### Calculated elastic constant C11, Debye temperature, minimum optical phonon frequency and heat capacity at 300 K of crystals of space group I4_1/amd that contain oxygen

Calculated values of the elastic constant C11, Debye temperature, minimum optical phonon frequency and heat capacity at 300 K are reported here for 15 crystals of space group I4_1/amd that contain oxygen. All calculations used PET-OMAD-S as implemented in UPET 0.3.1.

| crystal | C11 (GPa) | elastic Debye temperature (K) | min. optical phonon at Γ (cm⁻¹) | isobaric heat capacity at 300 K (J/(K·mol of atoms)) |
|---|---|---|---|---|
| LiInO2 | 230 | 498.3 | 137.5 | 20.6 |
| YTaO4 | 243 | 350.9 | 75.3 | 19.6 |
| CaWO4 | 148 | 306.2 | 65.4 | 19.4 |
| LuVO4 | 195 | 396.8 | 89.0 | 19.2 |
| LuAsO4 | 188 | 406.9 | 96.1 | 19.1 |
| SnO2 | 287 | 379.8 | 141.8 | 19.1 |
| TiO2 | 360 | 556.0 | 124.6 | 18.9 |
| ZrTiO4 | 328 | 503.3 | 130.2 | 18.9 |
| CaCrO4 | 138 | 437.7 | 56.5 | 18.6 |
| ScAsO4 | 241 | 587.7 | 96.7 | 18.4 |
| LuPO4 | 211 | 477.9 | 95.3 | 17.3 |
| SnSiO4 | 364 | 615.8 | 130.3 | 17.2 |
| ZrSiO4 | 390 | 692.9 | 137.0 | 16.9 |
| YPO4 | 262 | 569.3 | 109.9 | 16.9 |
| ZrCO4 | 388 | 763.3 | 124.1 | 15.0 |

As a rule, though not without exception, the crystals with a higher Debye temperature show a lower heat capacity at 300 K. LiInO2 and SnO2 run against this tendency. The Debye temperature of LiInO2 is higher (498.3 K against 379.8 K), yet its heat capacity at 300 K is higher (20.6 J/(K·mol of atoms) against 19.1 J/(K·mol of atoms)).

Averaged over the 3 crystals that contain zirconium, the heat capacity at 300 K is 16.9 J/(K·mol of atoms). For the remaining crystals the mean is 18.7 J/(K·mol of atoms). Of all entries, the heat capacity at 300 K is highest for LiInO2, at 20.6 J/(K·mol of atoms), and lowest for ZrCO4, at 15.0 J/(K·mol of atoms).